For 16 crystals that contain nitrogen, we calculated the volume per atom, band gap and density with MS2 in VASP, and the results are collected in the table below.

| crystal | volume per atom (Å³) | band gap (eV) | density (g/cm³) |
|---|---|---|---|
| AlMo2N3 (R32) | 9.56 | 0.00 | 7.56 |
| NbVN2 (P-6m2) | 9.69 | 0.00 | 7.36 |
| ZrMoN2 (P4/mmm) | 11.01 | 0.00 | 8.11 |
| GaN (wurtzite) | 11.18 | 2.07 | 6.22 |
| Mg2ZnN2 (P-3m1) | 11.18 | 0.90 | 4.22 |
| ScAl2Ga2N5 (R3m) | 11.51 | 2.66 | 4.45 |
| ZrHfN2 (P4/mmm) | 11.66 | 0.00 | 10.60 |
| Sc3InN4 (Pm-3m) | 11.76 | 0.66 | 5.40 |
| Hf2CN (R-3m) | 11.83 | 0.00 | 13.44 |
| ZrN (NiAs type) | 11.97 | 0.00 | 7.30 |
| ScInN2 (Pmmn) | 12.01 | 2.01 | 6.49 |
| Ge3N4 (P6_3/m) | 12.69 | 2.11 | 5.12 |
| ScN (P6_3/mmc) | 13.54 | 0.77 | 3.61 |
| Hf2SN (P4/mmm) | 14.10 | 0.00 | 11.87 |
| Ca3BN3 (P4/mmm) | 14.70 | 0.48 | 2.79 |
| ScInN2 (P3m1) | 15.05 | 1.38 | 5.18 |

Separating the 3 crystals that contain zirconium from the rest gives mean band gaps of 0.00 eV and 1.00 eV, respectively. Across the table, density and band gap broadly move in opposite directions. For GaN and Ca3BN3, the trend does not hold: the density is 6.22 g/cm³ for GaN and 2.79 g/cm³ for Ca3BN3, whereas the band gap is 2.07 eV and 0.48 eV, respectively, so the band gap of GaN is larger. A further exception is ScInN2 (Pmmn) compared with ScN: its density is higher (6.49 g/cm³ against 3.61 g/cm³), yet its band gap is larger (2.01 eV against 0.77 eV).